Sheets that contain selenium: mean nearest-neighbour distance and density of states near the Fermi level

Here are 10 sheets that contain selenium with their mean nearest-neighbour distance and density of states near the Fermi level, all calculated with LDA in CP2K 2026.2.

| crystal | form | mean nearest-neighbour distance (Å) | DOS within 0.2 eV of the Fermi level (states/eV per atom) |
|---|---|---|---|
| MnPSe3 | single layer | 2.29 | 0.41 |
| ZrSnTeSe3 | single layer | 2.67 | 0.17 |
| TiSe2 | parallel, Se over a deeper Se | 2.51 | 0.28 |
| Cr3Se4 | single layer | 2.48 | 0.48 |
| CrAsSe4 | single layer | 2.46 | 0.48 |
| Ga2GeSe4 | single layer | 2.53 | 0.18 |
| TiTeSe | 3 layers | 2.58 | 0.40 |
| Sn4Te2SeS5 | single layer | 2.62 | 0.17 |
| ZrTeSe | 2 layers | 2.72 | 0.24 |
| MoTeSe | 2 layers | 2.58 | 0.23 |

ZrTeSe has the largest mean nearest-neighbour distance in the table, 2.72 Å, and MnPSe3 the smallest, 2.29 Å. As a rule, though not a strict one, a crystal with a larger mean nearest-neighbour distance has a lower density of states near the Fermi level. Compare ZrTeSe with Ga2GeSe4. The mean nearest-neighbour distance is 2.72 Å for ZrTeSe and 2.53 Å for Ga2GeSe4. The density of states near the Fermi level is 0.24 states/eV per atom and 0.18 states/eV per atom. So ZrTeSe has the larger mean nearest-neighbour distance and yet the higher density of states near the Fermi level.